Band gaps of crystals that contain oxygen

FLEUR MaX-R8.1 calculations at the WC level supplied the band gaps of the 10 crystals that contain oxygen collected here. Before these calculations, the crystal structures were relaxed with r2SCAN. Mean atomic masses are fixed by the formula alone and are not outputs of the calculations.

```
crystal    structure  mean atomic mass (u)  band gap (eV)
Sr2SnPbO6      Fm-3m                    60           0.00
InSnO4         I-4m2                    50           0.00
Sr2ZrRuO6     P4/mmm                    46           0.00
RuO2        I4_1/amd                    44           0.00
SrAgO2        P4/mmm                    57           0.00
Bi2SO2          Pnnm                    96           0.82
SnO2            Pa-3                    50           0.90
Ba3In2O6      I4/mmm                    67           0.92
Zr2HfSiO8       Immm                    43           2.46
Hf3SiO8         Immm                    58           2.67
```

Averaged over the 3 crystals that contain strontium, the band gap comes to 0.00 eV. For the others it is 1.11 eV. Knowing the band gap of a crystal here says little about its mean atomic mass.